Listed here are 16 films that contain selenium together with their band gap and surface energy. The calculations used PBE as implemented in CP2K 2026.2.

```
crystal           crystal structure    film  band gap (eV)  surface energy (J/m²)
Sc2GeTe2Se2(100)               Imm2   5.7 Å          0.689                   0.10
Ni2SeS(11-20)                 P-6m2   3.6 Å          0.000                   0.11
Zn2TeSe(11-20)                 P3m1   4.2 Å          2.684                   0.16
Sn4PbTe4Se(100)                I4mm   9.0 Å          0.565                   0.18
GaCuSe2(110)                  I-42d   3.9 Å          1.832                   0.27
Zn5Te2SeS2(010)                Imm2   6.2 Å          1.424                   0.31
Ge5Te3SeS(010)                   Cm   6.2 Å          0.768                   0.33
HfSnSe4(001)                 I4_1/a   3.4 Å          0.000                   0.34
Li3PSe4(100)                  I-42m  11.9 Å          1.357                   0.34
AlGaSe3(010)                     Cc  10.3 Å          1.698                   0.35
Pb3Se2S(001)                   Immm  19.6 Å          0.295                   0.37
Bi2SeO2(101)                 I4/mmm  11.2 Å          1.231                   0.41
CaSeO3(110)                    Pnma   7.8 Å          3.996                   0.46
Ca3Se2S(11-20)                P-6m2   4.1 Å          2.552                   0.58
Ti3Se4(0001)                 P6_3/m   8.9 Å          0.000                   0.76
Ta2SeC(11-20)                 P-6m2   9.5 Å          0.000                   1.54
```

The surface energy and the band gap of these crystals vary independently, as far as the table shows.